Calculated formation energies of crystals that contain niobium

The table gives formation energies for 7 crystals that contain niobium, calculated with PBEsol in GPAW. Mean atomic mass is not a calculated result. It follows from the formula.

```
crystal,structure,mean atomic mass (u),formation energy (eV/atom)
HfNbO4,P2_1/c,55.90,-3.00
TaNbAl2O8,P2,37.98,-2.92
ZrHfNb4C2N4,C2/m,60.12,-1.24
Li2NbSbS6,R-3,42.09,-0.66
ZrTa2NbSi3Ge,Pm,87.86,-0.39
TiNb3Co8,P3m1,66.50,-0.24
TaNb2P3,P3m1,76.61,-0.17
```

At the top of the range in formation energy stands TaNb2P3, with −0.17 eV/atom. At the bottom stands HfNbO4, with −3.00 eV/atom. The tendency is for the formation energy to be higher in crystals whose mean atomic mass is higher. HfNbO4 and TaNbAl2O8 are an exception. The mean atomic mass of HfNbO4, 55.90 u, exceeds that of TaNbAl2O8, 37.98 u, yet the formation energy of HfNbO4 is lower: −3.00 eV/atom against −2.92 eV/atom.